**Crystals of two elements compared by minimum direct gap and mean nearest-neighbour distance**

We calculated the minimum direct gap and mean nearest-neighbour distance of 10 crystals of two elements with r2SCAN, using VASP, and list them in the table. The column with the mean atomic mass comes from the formula of each crystal, not from the calculations.

```
crystal	structure	minimum direct gap (eV)	mean atomic mass (u)	mean nearest-neighbour distance (Å)
BaF2	fluorite	7.4	58.4	2.70
LiCl	zinc blende	6.7	21.2	2.37
Y2O3	P-42_1c	3.9	45.2	2.16
CaS2	I4/mmm	1.9	34.7	2.40
CdBr2	fluorite	1.8	90.7	3.01
AgI	zinc blende	1.8	117.4	2.84
InP	R-3m	0.9	72.9	2.39
SiGe	Pnnm	0.7	50.4	2.37
Si4Ge	I-4m2	0.7	37.0	2.37
SiGe7	Amm2	0.5	67.1	2.43
```

Of the crystals in the table, CdBr2 has the largest mean nearest-neighbour distance, at 3.01 Å, while Y2O3 has the smallest, at 2.16 Å. The mean nearest-neighbour distance and the mean atomic mass largely go together: a larger mean nearest-neighbour distance usually comes with a higher mean atomic mass. Not every pair fits, however. Compared with SiGe, CaS2 has the larger mean nearest-neighbour distance, 2.40 Å against 2.37 Å, and still its mean atomic mass of 34.7 u is lower than the 50.4 u of SiGe. BaF2 and InP also go against the tendency. With 2.70 Å for BaF2 and 2.39 Å for InP, BaF2 has the larger mean nearest-neighbour distance, and yet its mean atomic mass of 58.4 u is lower than that of InP at 72.9 u.